## Elastic constant C33, formation energy and elastic constant C12 of crystals of space group R-3m that contain nickel

The table below lists the elastic constant C33, formation energy and elastic constant C12 of 19 crystals of space group R-3m that contain nickel, all calculated with MACE-MPA-0 in MACE. It is worth keeping in mind that such calculations cannot tell us whether each of these crystals can be made, and a few exist only on paper.

| crystal | C33 (GPa) | formation energy (eV/atom) | C12 (GPa) |
|---|---|---|---|
| Co2Ni2Cu | 377.04 | 0.037 | 144.8 |
| FeCo2Ni4 | 371.64 | 0.022 | 134.1 |
| MnCoNi6 | 369.78 | 0.050 | 146.2 |
| Ni4Pd | 354.86 | 0.068 | 150.8 |
| Fe4Ni | 321.47 | 0.037 | 120.2 |
| FeNi2Pt2 | 316.93 | -0.049 | 167.9 |
| CoNiCu2 | 299.12 | 0.073 | 128.5 |
| Ni3Pd4 | 290.39 | 0.057 | 125.1 |
| TiNiSi4 | 270.33 | -0.336 | 74.2 |
| Zr2Co3Ni | 259.18 | -0.341 | 143.6 |
| Ni4CuAuSn2 | 233.97 | -0.120 | 125.9 |
| Ni4CuAgSn2 | 229.04 | -0.089 | 112.1 |
| ScMnIn2Ni4 | 223.79 | -0.261 | 91.6 |
| Ni3PtSi8 | 220.76 | -0.348 | 122.2 |
| Al2NiAg | 215.10 | -0.208 | 81.8 |
| Mn2GaCdNi4 | 212.43 | -0.141 | 98.0 |
| CoNiGe4 | 179.40 | -0.168 | 96.8 |
| Mn2GaTlNi4 | 159.76 | -0.085 | 90.0 |
| Zn4CdNiAu2 | 138.39 | -0.125 | 94.7 |

The highest elastic constant C12 belongs to FeNi2Pt2 (167.9 GPa). The lowest elastic constant C12 belongs to TiNiSi4 (74.2 GPa). The elastic constant C12 and the elastic constant C33 mostly rise together here. The tendency does not hold everywhere. Compare Mn2GaCdNi4 and TiNiSi4: the elastic constant C12 is 98.0 GPa for Mn2GaCdNi4 and 74.2 GPa for TiNiSi4, while the elastic constant C33 is 212.43 GPa for Mn2GaCdNi4 and 270.33 GPa for TiNiSi4, so the elastic constant C33 of Mn2GaCdNi4 is lower.